r2SCAN+D3(BJ) calculations in VASP give the lattice parameter a and minimum direct gap shown below for 6 crystals of space group P3m1 that contain nitrogen.

| crystal | a (Å) | minimum direct gap (eV) |
|---|---|---|
| AlH2N | 3.13 | 5.67 |
| GaH2N | 3.19 | 3.94 |
| InH2N | 3.55 | 2.28 |
| ZnSiN2 | 3.03 | 1.23 |
| GaB3PN3 | 2.88 | 0.78 |
| MgGeN2 | 3.20 | 0.63 |

InH2N shows the largest lattice parameter a here (3.55 Å), while GaB3PN3 shows the smallest (2.88 Å). No clear link between the lattice parameter a and the minimum direct gap appears here. Although GaH2N and MgGeN2 nearly match in lattice parameter a (3.19 Å against 3.20 Å), their minimum direct gaps are clearly apart, 3.94 eV against 0.63 eV.